## Crystals of space group R3m that contain nitrogen: band gaps

The following table gathers 12 crystals of space group R3m that contain nitrogen, together with their band gaps as calculated at the LDA level in Quantum ESPRESSO. All calculations start from structures that were relaxed with PBEsol in a previous step. The mean atomic mass in the table is not a result of the calculations, since it follows directly from the chemical formula.

| crystal | band gap (eV) | mean atomic mass (u) |
|---|---|---|
| Si2GeN4 | 2.443 | 26 |
| Ge2SiN4 | 1.848 | 33 |
| Ge2SnN4 | 1.015 | 46 |
| Y2ScInN4 | 0.758 | 49 |
| AlBPN | 0.692 | 21 |
| Y2Sc2InN5 | 0.503 | 45 |
| AlIn3N4 | 0.160 | 53 |
| ZnGeN2 | 0.000 | 42 |
| ZnSnN2 | 0.000 | 53 |
| Al2In3P4N | 0.000 | 54 |
| HfTiCN | 0.000 | 63 |
| HfSiCN | 0.000 | 58 |

If you plot the band gap against the mean atomic mass, most points follow a falling trend, so a higher mean atomic mass usually means a smaller band gap. Contrary to this tendency, Y2ScInN4 has a higher mean atomic mass than ZnGeN2 (49 u against 42 u), while its band gap is larger (0.758 eV against 0.000 eV). For the 3 crystals in the table that contain silicon, the band gap averages 1.430 eV. The other crystals have a mean band gap of 0.348 eV.